For 11 crystals of space group I4/mcm, density and mean nearest-neighbour distance were computed using PBEsol in Quantum ESPRESSO, and the results are collected below. The column for mean atomic mass is taken from the formula of each crystal.

```
crystal	mean atomic mass (u)	density (g/cm³)	mean nearest-neighbour distance (Å)
CaMnF4	28.50	3.745	2.12
SrMnO3	38.11	5.910	2.04
Cr2B	38.27	6.968	2.15
GaTlSe2	108.01	7.095	2.63
Fe2B	40.83	7.846	2.12
Co2B	42.89	8.500	2.10
GePb3O5	86.02	9.470	2.11
Cd2Pd	110.41	9.582	2.76
Hf2Ge	143.20	12.624	2.75
Ta5Ge3	140.33	14.296	2.62
Ta5SiB2	119.31	14.404	2.35
```

Of all entries, Cd2Pd has the largest mean nearest-neighbour distance (2.76 Å) and SrMnO3 the smallest (2.04 Å). In general, mean nearest-neighbour distance and mean atomic mass go up together here, with a few departures. Compare Cr2B with GePb3O5. The mean nearest-neighbour distance of Cr2B is 2.15 Å, that of GePb3O5 2.11 Å, and yet the mean atomic mass of Cr2B (38.27 u) is lower than that of GePb3O5 (86.02 u). For CaMnF4 the mean nearest-neighbour distance is 2.12 Å and for GePb3O5 it is 2.11 Å, nearly equal. The mean atomic mass, however, is 28.50 u for CaMnF4 and 86.02 u for GePb3O5.